**Computed distance to the site's neighbours and density of states near the Fermi level of point defects in crystals that contain tin**

For 8 point defects in crystals that contain tin, the distance to the site's neighbours and density of states near the Fermi level listed in the table are results of calculations carried out with the unnamed code at the HSE06 level.

| crystal | crystal structure | defect | mean distance to neighbours (Å) | DOS within 0.4 eV of the Fermi level (states/eV per atom) |
|---|---|---|---|---|
| TaSn2 | I4/mcm | Ga-doped, cell of 24 atoms | 3.3528 | 0.394 |
| Nb4Sn3 | I4/mmm | Al-doped, cell of 35 atoms | 3.1283 | 0.424 |
| AuSn | NiAs type | 6.25% Ga | 2.8618 | 0.326 |
| LaNiAuSn2 | Cmme | Bi-doped, cell of 30 atoms | 2.8416 | 0.313 |
| NiCuPd4Sn2 | Pmmm | 25% Pt | 2.7813 | 0.279 |
| CoSn2 | I4/mcm | Fe-doped, cell of 24 atoms | 2.6917 | 0.312 |
| Sn | diamond | 12.5% Fe | 2.6905 | 0.293 |
| InNi3Sn2 | P6/mmm | Pb-doped, cell of 36 atoms | 2.6610 | 0.281 |

The data suggest that the density of states near the Fermi level is generally higher in crystals whose distance to the site's neighbours is larger. One departure from the trend concerns NiCuPd4Sn2 with 25% Pt and Sn with 12.5% Fe. Although the distance to the site's neighbours of NiCuPd4Sn2 with 25% Pt is larger, at 2.7813 Å compared with 2.6905 Å, its density of states near the Fermi level is lower, 0.279 states/eV per atom against 0.293 states/eV per atom.